Calculated formation energy, elastic constant C13 and elastic constant C11 of crystals of three elements

Using UPET at the PET-MAD-S 1.6 level, I obtained the formation energy, elastic constant C13 and elastic constant C11 for 11 crystals of three elements, as tabulated below.

```
crystal   structure  formation energy (eV/atom)  C13 (GPa)  C11 (GPa)
CuSbS2         P3m1                       −0.26         52     106.94
Ta2NbN3         P-6                       −1.30        116     475.20
AlAuTe2        R-3m                       −0.18         53     103.05
ZnCd2N2      I4/mmm                        0.29         65     198.48
In5AsP4         R3m                       −0.37         37     107.60
Al4GaN5         I-4                       −1.45        145     331.39
BaCdF4         R-3m                       −3.30         61      84.62
AlCuAg2       I-4m2                       −0.01         95     110.26
Lu2ScAl9      P-3m1                       −0.45         35     155.65
CuSiP2        I-42d                       −0.18         76     112.91
InAuSn2       P-3m1                       −0.05         33      76.62
```

I find no clear relation between the elastic constant C13 and the formation energy in this set.